### Crystals of two elements: band gaps

Calculations with B3LYP in the unnamed plane-wave code gave the band gaps of 15 crystals of two elements, which are listed in the table. Unlike the other columns, the mean atomic mass came directly from the formula of each crystal.

| crystal | structure | mean atomic mass (u) | band gap (eV) |
|---|---|---|---|
| Na2O | antifluorite | 21 | 3.81 |
| TeO2 | P2_12_12_1 | 53 | 4.53 |
| BeO | wurtzite | 13 | 10.07 |
| InN | wurtzite | 64 | 1.03 |
| YN | zinc blende | 51 | 3.80 |
| LaBr3 | P6_3/m | 95 | 5.05 |
| ZnF2 | rutile | 34 | 6.28 |
| TaO | P6/mmm | 98 | 0.00 |
| NiF2 | rutile | 32 | 5.15 |
| ZnTe | zinc blende | 96 | 2.46 |
| TlI | CsCl type | 166 | 2.76 |
| GaSb | zinc blende | 96 | 0.51 |
| SiO2 | P4_12_12 | 20 | 7.80 |
| LaN | rock salt | 76 | 1.28 |
| GaN | zinc blende | 42 | 3.25 |

A larger band gap tended to go with a lower mean atomic mass in this table. Not every pair followed it. LaBr3 had a larger band gap than GaN (5.05 eV against 3.25 eV), but a mean atomic mass of 95 u, which was higher than the 42 u of GaN. Another exception was found for TlI, which had a larger band gap than InN (2.76 eV and 1.03 eV) but a mean atomic mass that was higher (166 u and 64 u).